**The effective electron mass, refractive index and transverse speed of sound of crystals of space group Cc**

Here we compare 8 crystals of space group Cc by their effective electron mass, refractive index and transverse speed of sound. The values are not measured but calculated, with PBEsol in VASP 6.6.1.

\begin{tabular}{lrrr}
\hline
crystal & electron mass (mₑ) & long-wavelength refractive index & transverse speed of sound (km/s) \\
\hline
SiGeP2O & 0.40 & 3.022 & 3.169 \\
ZnBeCdTe3 & 0.12 & 2.918 & 2.025 \\
AlGaSe3 & 0.16 & 2.733 & 2.183 \\
In2S3 & 0.20 & 2.495 & 1.746 \\
AlGaS3 & 0.30 & 2.380 & 2.837 \\
ZrSiN2O & 2.18 & 2.098 & 3.666 \\
HfGeN2O & 0.64 & 2.044 & 2.446 \\
Mg2SiGeO6 & 0.41 & 1.779 & 4.305 \\
\hline
\end{tabular}

The transverse speed of sound ranges from 1.746 km/s for In2S3 to 4.305 km/s for Mg2SiGeO6. Crystals with a larger effective electron mass mostly have a higher transverse speed of sound as well. The tendency has exceptions. One is HfGeN2O, which has a larger effective electron mass than SiGeP2O (0.64 mₑ against 0.40 mₑ) but a transverse speed of sound of 2.446 km/s, lower than the 3.169 km/s of SiGeP2O. The 3 crystals that contain silicon have a mean transverse speed of sound of 3.713 km/s, the others one of 2.247 km/s.